Calculated band gap, electron affinity and ionisation energy of films with (100) faces

For 12 films with (100) faces, the band gap, electron affinity and ionisation energy were calculated with HSE06@PBE in GPAW. The values are collected in the following table. Before these calculations, all structures were relaxed with LDA.

```
crystal	crystal structure	film	band gap (eV)	electron affinity (eV)	ionisation energy (eV)
In3AsP2(100)	Imm2	6.3 Å	1.1	4.388	5.45
Ga3AsP2(100)	I-4m2	7.7 Å	1.7	3.828	5.56
Al3As2P(100)	I-4m2	5.9 Å	1.0	4.898	5.86
HfO2(100)	P4_2/nmc	14.1 Å	5.4	1.459	6.84
Li2HfO3(100)	C2/m	18.7 Å	6.0	1.153	7.16
Al2O3(100)	C2/m	17.0 Å	6.3	1.824	8.11
Ga2O3(100)	C2/m	11.8 Å	4.2	4.127	8.31
ZrO2(100)	Pca2_1	10.4 Å	5.5	3.092	8.55
ZnHgF4(100)	–	10 Å, F at the surface	3.4	5.797	9.24
GeO2(100)	rutile	11.0 Å	4.0	5.775	9.81
SiO2(100)	P4_12_12	4.9 Å	7.7	2.179	9.91
MgZnF4(100)	Cmmm	12.9 Å	7.1	3.804	10.88
```

In general, a larger band gap goes with a higher ionisation energy, although the trend is not strict. The comparison of Li2HfO3(100) with ZnHgF4(100) departs from the trend: the band gap is 6.0 eV for Li2HfO3(100) and 3.4 eV for ZnHgF4(100), but the ionisation energy is 7.16 eV and 9.24 eV, so Li2HfO3(100) has the lower value.